### Formation energy and volume per atom of crystals of space group Ama2

I calculated the formation energy and volume per atom of 12 crystals of space group Ama2 with PBEsol, running the unnamed code, and set out the values in the table below. The mean atomic mass is derived from the formula of each crystal and not from the calculations.

```
crystal    mean atomic mass (u)  formation energy (eV/atom)  volume per atom (Å³)
LiVAlP3                   29.63                     -0.2661                 18.20
Al2SnO4                   33.81                     -2.4985                 13.97
LiNbAlP3                  36.62                     -0.3363                 18.99
CdCu2SiO4                 41.45                     -1.2258                 11.87
LiTaAlP3                  51.30                     -0.3176                 19.31
AlGaAg2S4                 55.09                     -0.5608                 21.01
SrTaNO2                   62.91                     -2.4996                 12.91
LiTaInP3                  65.94                     -0.1654                 21.98
NbV2As                    67.43                     -0.4262                 14.06
Nb2MnGe                   78.34                     -0.2792                 14.76
GaTlTeSe                 120.17                     -0.4219                 27.50
In2HgTe4                 134.38                     -0.2441                 34.54
```

I find that volume per atom and formation energy tend to rise together: where the volume per atom is larger, the formation energy is usually higher as well. I note an exception in AlGaAg2S4 and Nb2MnGe. Although AlGaAg2S4 has a larger volume per atom (21.01 Å³) than Nb2MnGe (14.76 Å³), its formation energy of -0.5608 eV/atom is lower than the -0.2792 eV/atom found for Nb2MnGe. A further exception concerns GaTlTeSe and LiVAlP3: GaTlTeSe has the larger volume per atom (27.50 Å³ against 18.20 Å³), yet its formation energy of -0.4219 eV/atom is lower than the -0.2661 eV/atom of LiVAlP3.